The table covers 20 crystals that contain sulfur. Its columns give the volume per atom and density, computed with PBEsol+D3(BJ) in GPAW. Unlike the other values, the mean atomic mass is simply worked out from the formula.

```json
[
  {"crystal": "WSeS (P-3m1)", "volume per atom (Å³)": 17.6, "mean atomic mass (u)": 98.3, "density (g/cm³)": 9.295},
  {"crystal": "PtS2 (CdI2 type)", "volume per atom (Å³)": 16.1, "mean atomic mass (u)": 86.4, "density (g/cm³)": 8.889},
  {"crystal": "Cd2SeS (P3m1)", "volume per atom (Å³)": 25.5, "mean atomic mass (u)": 84.0, "density (g/cm³)": 5.468},
  {"crystal": "TaS2 (CdI2 type)", "volume per atom (Å³)": 17.4, "mean atomic mass (u)": 81.7, "density (g/cm³)": 7.796},
  {"crystal": "HfS2 (CdI2 type)", "volume per atom (Å³)": 20.3, "mean atomic mass (u)": 80.9, "density (g/cm³)": 6.628},
  {"crystal": "CdS (wurtzite)", "volume per atom (Å³)": 23.9, "mean atomic mass (u)": 72.2, "density (g/cm³)": 5.010},
  {"crystal": "CdS (zinc blende)", "volume per atom (Å³)": 23.9, "mean atomic mass (u)": 72.2, "density (g/cm³)": 5.021},
  {"crystal": "SnS2 (CdI2 type)", "volume per atom (Å³)": 21.2, "mean atomic mass (u)": 60.9, "density (g/cm³)": 4.762},
  {"crystal": "MoS2 (P6_3/mmc)", "volume per atom (Å³)": 16.3, "mean atomic mass (u)": 53.4, "density (g/cm³)": 5.442},
  {"crystal": "ZrS2 (CdI2 type)", "volume per atom (Å³)": 20.4, "mean atomic mass (u)": 51.8, "density (g/cm³)": 4.213},
  {"crystal": "MgCdS2 (P4/mmm)", "volume per atom (Å³)": 18.1, "mean atomic mass (u)": 50.2, "density (g/cm³)": 4.611},
  {"crystal": "ZnS (zinc blende)", "volume per atom (Å³)": 18.7, "mean atomic mass (u)": 48.7, "density (g/cm³)": 4.329},
  {"crystal": "MnS (rock salt)", "volume per atom (Å³)": 14.5, "mean atomic mass (u)": 43.5, "density (g/cm³)": 4.992},
  {"crystal": "MnS (zinc blende)", "volume per atom (Å³)": 14.4, "mean atomic mass (u)": 43.5, "density (g/cm³)": 5.009},
  {"crystal": "ScS (rock salt)", "volume per atom (Å³)": 16.4, "mean atomic mass (u)": 38.5, "density (g/cm³)": 3.890},
  {"crystal": "MgS3 (Pmm2)", "volume per atom (Å³)": 17.4, "mean atomic mass (u)": 30.1, "density (g/cm³)": 2.875},
  {"crystal": "MgS (rock salt)", "volume per atom (Å³)": 16.7, "mean atomic mass (u)": 28.2, "density (g/cm³)": 2.796},
  {"crystal": "MgS (wurtzite)", "volume per atom (Å³)": 22.0, "mean atomic mass (u)": 28.2, "density (g/cm³)": 2.131},
  {"crystal": "MgS (zinc blende)", "volume per atom (Å³)": 21.9, "mean atomic mass (u)": 28.2, "density (g/cm³)": 2.134},
  {"crystal": "Li2S (antifluorite)", "volume per atom (Å³)": 14.3, "mean atomic mass (u)": 15.3, "density (g/cm³)": 1.779}
]
```

Compare the mean atomic mass with the density. In most cases the crystal whose mean atomic mass is higher also has the higher density. ZrS2 is an exception. Its mean atomic mass is higher than that of MnS (rock salt) (51.8 u against 43.5 u). Yet its density is lower: 4.213 g/cm³ against 4.992 g/cm³. Compare ZrS2 with MnS (rock salt). The first has heavier atoms but the lower density. The whole reason is the room they take up: 20.4 Å³ per atom, against 14.5 Å³. Density is mean atomic mass over volume per atom. Likewise, compare MgCdS2 with MnS (zinc blende). With 50.2 u, MgCdS2 has the higher mean atomic mass, while MnS (zinc blende) has 43.5 u. Still, the density of MgCdS2 is lower: 4.611 g/cm³, whereas MnS (zinc blende) has 5.009 g/cm³. The atoms of MgCdS2 are heavier than those of MnS (zinc blende). Even so, MgCdS2 is less dense. Its volume per atom is 18.1 Å³, compared with 14.4 Å³. Since density is mean atomic mass over volume per atom, the larger volume explains it fully. The highest density belongs to WSeS, with 9.295 g/cm³. The lowest density belongs to Li2S, with 1.779 g/cm³.